**Computed density and volume per atom for crystals of two elements**

For 6 crystals of two elements, the table gives the density and volume per atom as obtained from PBE calculations carried out with VASP 6.6.1. No calculation enters the mean atomic mass. It follows from the formula of each crystal.

| crystal | density (g/cm³) | mean atomic mass (u) | volume per atom (Å³) |
|---|---|---|---|
| Bi2Te (I4_1/amd) | 8.37 | 182 | 36.09 |
| Sb2As3 (R-3m) | 6.48 | 94 | 24.00 |
| CdGe3 (Cu3Au type) | 6.65 | 83 | 20.61 |
| Li2S (P1) | 1.63 | 15 | 15.64 |
| Al2H (antifluorite) | 2.19 | 18 | 13.86 |
| Si2B3 (P1) | 3.06 | 18 | 9.60 |

Of the crystals listed, Bi2Te has the largest volume per atom, 36.09 Å³, and Si2B3 the smallest, 9.60 Å³. The mean atomic mass and the volume per atom go roughly hand in hand: a higher mean atomic mass usually comes with a larger volume per atom. Si2B3 and Li2S go against this trend. Si2B3 has the higher mean atomic mass of the two (18 u against 15 u), yet its volume per atom, 9.60 Å³, is smaller than that of Li2S, 15.64 Å³.